Below are 13 films that contain cadmium with their mean nearest-neighbour distance, electron affinity and surface energy, each calculated with r2SCAN using VASP 6.6.1.

| crystal | crystal structure | film | mean nearest-neighbour distance (Å) | electron affinity (eV) | surface energy (J/m²) |
|---|---|---|---|---|---|
| HgCdTe2(11-20) | P3m1 | 11.5 Å | 2.7976 | 4.146 | 0.18 |
| Cd4Te2SeS(11-20) | R3m | 4.4 Å | 2.6135 | 3.471 | 0.24 |
| BeCd4Te3Se2(010) | Cm | 8.6 Å | 2.5335 | 3.766 | 0.28 |
| MgCdTe2(11-20) | P3m1 | 9.2 Å | 2.7599 | 3.395 | 0.29 |
| ZnCd4Te4Se(11-20) | R3m | 6.7 Å | 2.6848 | 3.692 | 0.29 |
| MgZnCd3Te5(11-20) | R3m | 6.8 Å | 2.7266 | 3.462 | 0.31 |
| Cd5HgS6(010) | Cm | 18.9 Å | 2.5178 | 4.607 | 0.45 |
| MgCd2S3(100) | Pmn2_1 | 4.1 Å | 2.4143 | 3.502 | 0.45 |
| CdZnS2(110) | I-42d | 7.9 Å | 2.3354 | 3.840 | 0.49 |
| CdCu2GeSe4(100) | I-42m | 5.7 Å | 2.3378 | 4.425 | 0.66 |
| CdO(001) | rock salt | 21.2 Å | 2.3594 | 4.879 | 0.76 |
| CdGeO3(11-20) | R-3c | 7.9 Å | 1.9284 | 5.294 | 1.03 |
| Cd2Sn3O8(110) | C2/m | 10.9 Å | 2.0582 | 5.447 | 1.17 |

On the whole, a larger electron affinity goes with a smaller mean nearest-neighbour distance, but not in every case. The trend does not hold for HgCdTe2(11-20) and Cd4Te2SeS(11-20). With 4.146 eV against 3.471 eV, HgCdTe2(11-20) has the larger electron affinity, and still its mean nearest-neighbour distance, at 2.7976 Å, is larger than that of Cd4Te2SeS(11-20), at 2.6135 Å. The mean electron affinity is 5.207 eV for the 3 crystals that contain oxygen and 3.831 eV for all others. The electron affinity spans from 3.395 eV for MgCdTe2(11-20) to 5.447 eV for Cd2Sn3O8(110).